All 11 crystals that contain oxygen in the table were run through MACE with MACE-MPA-0 to obtain their formation energy and transverse speed of sound.

| crystal | structure | formation energy (eV/atom) | transverse speed of sound (km/s) |
|---|---|---|---|
| NaCu4SO3 | P3m1 | −0.5298 | 1.823 |
| Ga4CO4 | Cmc2_1 | −1.4017 | 2.943 |
| In4Si3O12 | I-43d | −2.1344 | 2.610 |
| MgZnO2 | Cmmm | −2.1452 | 2.713 |
| Al2AsPO8 | I-4 | −2.4981 | 3.013 |
| TiSiSnO6 | P1 | −2.5339 | 2.115 |
| Sc7Ga5Ge6O30 | P1 | −2.5425 | 3.611 |
| Mg4SiSnO8 | P2/m | −2.5611 | 4.585 |
| NaLuZr2O6 | Fm-3m | −2.9135 | 3.484 |
| La2ScInO6 | P4/mmm | −2.9254 | 3.442 |
| SrSc4PbO8 | Amm2 | −3.1769 | 3.460 |

Range of formation energy: from −3.1769 eV/atom for SrSc4PbO8 up to −0.5298 eV/atom for NaCu4SO3. On the whole, transverse speed of sound and formation energy move in opposite directions. Where the transverse speed of sound is higher, the formation energy is mostly lower. Compared with TiSiSnO6, Ga4CO4 has a higher transverse speed of sound, 2.943 km/s against 2.115 km/s, and nevertheless a higher formation energy, −1.4017 eV/atom against −2.5339 eV/atom. Also off the trend are Sc7Ga5Ge6O30 and La2ScInO6. The transverse speed of sound of Sc7Ga5Ge6O30 is higher (3.611 km/s against 3.442 km/s), while its formation energy is higher than that of La2ScInO6 (−2.5425 eV/atom against −2.9254 eV/atom). Those that contain scandium, 3 in number, average a formation energy of −2.8816 eV/atom. For the other crystals the mean is −2.0897 eV/atom.